**Computed defect formation energy, maximum shift of a host atom, maximum gap near the Fermi level and outward shift of the neighbours for point defects in crystals that contain magnesium**

The table lists the defect formation energy, maximum shift of a host atom, maximum gap near the Fermi level and outward shift of the neighbours of 16 point defects in crystals that contain magnesium. All values were calculated with PBEsol in VASP 6.6.1.

```
crystal	crystal structure	defect	defect formation energy (eV)	max. shift of a host atom (Å)	max. gap near the Fermi level (eV)	mean outward shift of neighbours (Å)
MgSiP2	I-42d	Si vacancy, cell of 31 atoms	3.767	1.404	0.994	-0.496
MgZn2Te3	P-4m2	Te vacancy (site 1 of 4), cell of 23 atoms	2.855	1.034	1.257	-0.279
Mg4TeSe2S	Cm	S vacancy, cell of 31 atoms	4.116	0.341	1.777	-0.202
MgZn3Te4	I-42m	Zn vacancy (site 2 of 2), cell of 31 atoms	2.425	0.199	1.415	-0.186
Mg3Zn5S8	Pm	S vacancy (site 6 of 8), cell of 31 atoms	3.879	0.577	1.475	-0.168
MgI2	–	Mg-on-I antisite, sheet, cell of 36 atoms	8.169	0.254	1.646	-0.122
MgAl2S4	spinel	Al-on-Mg antisite, cell of 28 atoms	1.788	0.112	2.227	-0.108
MgGa2GeN4	Pmm2	Ge-on-Ga antisite, cell of 32 atoms	1.684	0.069	0.908	-0.060
MgZn3O4	P3m1	Mg-on-Zn antisite (site 1 of 6), cell of 48 atoms	-2.468	0.017	1.108	-0.007
Mg2ZnO3	P2/m	Zn-on-Mg antisite (site 3 of 3), cell of 48 atoms	2.863	0.028	2.251	0.027
MgCdS2	P3m1	Cd-on-Mg antisite, cell of 36 atoms	1.593	0.086	1.843	0.069
MgZnGe2O6	R3	Mg vacancy, cell of 39 atoms	9.058	0.173	2.954	0.072
KNaMg2As2	P4mm	Na-on-Mg antisite, cell of 24 atoms	1.514	0.141	0.907	0.115
Mg3CdF8	Cmmm	Mg vacancy (site 2 of 2), cell of 23 atoms	12.602	0.233	5.192	0.125
Mg2ZrO4	Imma	Zr vacancy, cell of 27 atoms	15.869	0.254	3.203	0.204
MgZnO2	P-4m2	Mg vacancy, cell of 31 atoms	8.379	0.212	1.839	0.205
```

The largest maximum gap near the Fermi level in the table is that of the Mg vacancy in Mg3CdF8, 5.192 eV. The smallest is that of the Na-on-Mg antisite in KNaMg2As2, 0.907 eV. There is a tendency for the defect formation energy to increase with the maximum gap near the Fermi level. Compare the Cd-on-Mg antisite in MgCdS2 and the Si vacancy in MgSiP2. The maximum gap near the Fermi level is 1.843 eV for the Cd-on-Mg antisite in MgCdS2 and 0.994 eV for the Si vacancy in MgSiP2. The defect formation energy of the Cd-on-Mg antisite in MgCdS2, 1.593 eV, is nevertheless lower than that of the Si vacancy in MgSiP2, 3.767 eV.

The defects carry no charge. Their energies refer to atoms exchanged with the pure elements.